### Elastic constant C11, Poisson's ratio, shear modulus and mean nearest-neighbour distance of crystals of space group P-43m

The table gives calculated values of the elastic constant C11, Poisson's ratio, shear modulus and mean nearest-neighbour distance for 16 crystals of space group P-43m. The calculations were done in Quantum ESPRESSO 7.5 with PBEsol.

```
crystal   C11 (GPa)  Poisson's ratio  shear modulus (GPa)  mean nearest-neighbour distance (Å)
MgZn3O4       164.7             0.37                40.30                                 1.97
B4SbP3        290.9             0.15               132.91                                 2.01
GaB3P4        260.8             0.18               112.09                                 2.04
Al4P3N        154.8             0.28                54.90                                 2.12
In3BP4        118.2             0.29                40.73                                 2.23
Si3P4         128.3             0.20                56.07                                 2.28
Cu3PSe4        93.9             0.36                23.56                                 2.35
ZnCd3S4        81.1             0.36                20.58                                 2.41
Al4As3P       113.0             0.27                41.13                                 2.41
Al4SbP3       113.2             0.27                40.45                                 2.42
AlIn3P4       102.4             0.29                34.97                                 2.44
Ga4SbAs3      100.3             0.25                38.46                                 2.49
ZnCd3Se4       69.3             0.35                17.84                                 2.52
Sn3P4          69.9             0.22                29.46                                 2.54
Mg3HgSe4       59.2             0.36                14.56                                 2.58
ZnCd3Te4       57.4             0.34                15.91                                 2.71
```

- As a rough trend, the shear modulus is higher for crystals whose elastic constant C11 is higher.
- MgZn3O4 departs from this tendency: its elastic constant C11 is higher than that of Al4As3P (164.7 GPa against 113.0 GPa), yet its shear modulus is lower (40.30 GPa against 41.13 GPa).
- The elastic constant C11 ranges from 57.4 GPa for ZnCd3Te4 up to 290.9 GPa for B4SbP3.
- For ZnCd3S4 81.1 GPa, ZnCd3Se4 69.3 GPa, ZnCd3Te4 57.4 GPa, where only one element is replaced by the next one down its group, the elastic constant C11 goes down with each step.
- Taking only the 3 crystals that contain boron, the mean elastic constant C11 comes out as 223.3 GPa, compared with 100.6 GPa for the remaining ones.